In this experiment 11 crystals that contain lanthanum were calculated with PET-OMat-S in UPET 0.3.1, and their mean nearest-neighbour distance, Young's modulus, bulk modulus and Debye temperature are set out below.

```
crystal	mean nearest-neighbour distance (Å)	Young's modulus (GPa)	bulk modulus (GPa)	elastic Debye temperature (K)
La2GaIn (P4/mmm)	3.32	51.8	48.5	186.76
La4Ga2N5 (C2/m)	2.11	94.8	90.0	300.54
LaYAl2Si2 (Imm2)	2.68	122.1	80.1	399.39
La3In (Cu3Au type)	3.59	41.4	36.8	159.14
NaLi2LaP2 (P-3m1)	2.69	96.5	49.5	423.91
LaSc7 (P-6m2)	3.28	58.3	46.5	280.15
La4Al3FeO12 (Im-3m)	2.06	288.1	178.4	622.34
La4AlFe3O12 (Im-3m)	2.10	203.1	78.6	540.74
LaInN2 (P4/mmm)	2.49	150.4	116.9	373.94
LaFeSO2 (P4/mmm)	2.26	141.0	121.0	415.59
CaLaIn2 (I4/mmm)	3.29	55.8	40.8	209.98
```

The Young's modulus and the mean nearest-neighbour distance broadly run against each other: crystals whose Young's modulus is higher mostly have a smaller mean nearest-neighbour distance. The tendency fails for LaYAl2Si2 relative to La4Ga2N5: the Young's modulus is higher for LaYAl2Si2 (122.1 GPa, as against 94.8 GPa), whereas the mean nearest-neighbour distance is larger (2.68 Å, as against 2.11 Å). The mean nearest-neighbour distance ranges from 2.06 Å for La4Al3FeO12 to 3.59 Å for La3In.